Crystals of space group I4_1/amd and their densities

The table below lists the densities of 17 crystals of space group I4_1/amd, calculated with r2SCAN in the unnamed plane-wave code. Unlike the other columns, the mean atomic mass comes from the chemical formula, not from the calculations.

```
crystal  density (g/cm³)  mean atomic mass (u)
Pb                  10.7                   207
Tl                  10.7                   204
W                   17.6                   184
Rh                  11.2                   103
Nb                   8.1                    93
TlSbO2               8.6                    90
PbO2                 8.3                    80
As                   6.2                    75
Zn                   6.6                    65
Co                   9.0                    59
V                    6.2                    51
HfSiO4               7.0                    45
P                    3.4                    31
ZrSiO4               4.6                    31
Si                   3.1                    28
TiO2                 3.9                    27
C                    3.5                    12
```

Where the mean atomic mass is higher, the density is usually higher too. One pair that goes against it is Nb (mean atomic mass 93 u, density 8.1 g/cm³) and Co (mean atomic mass 59 u, density 9.0 g/cm³). Nb has the higher mean atomic mass, yet its density is lower. Density is mean atomic mass over volume per atom. For Nb the volume per atom is 19.00 Å³ and for Co it is 10.90 Å³, so Nb ends up less dense even though its atoms are heavier. The 3 crystals that contain silicon have a mean density of 4.9 g/cm³, the others one of 8.1 g/cm³.